Table 1 gives calculated values of density and lattice parameter a for 14 crystals with the zinc-blende structure. The calculations used PBEsol and were run in VASP.

```
crystal  density (g/cm³)  a (Å)
SnSe                 4.5   6.66
CdS                  4.8   5.84
WC                  12.8   4.67
CdTe                 5.8   6.50
InGe                 5.4   6.12
GaP                  4.2   5.44
AgCl                 4.7   5.88
MoSe                 6.7   5.59
CsN                  3.9   6.33
TiH                  4.1   4.29
CrN                  5.4   4.33
CdSe                 5.6   6.09
HfN                 11.1   4.86
GeS                  3.2   5.99
```

The density and the lattice parameter a do not appear to be related in any clear way in these data. SnSe shows the largest lattice parameter a in the table, with 6.66 Å. TiH lies at the other end, with 4.29 Å.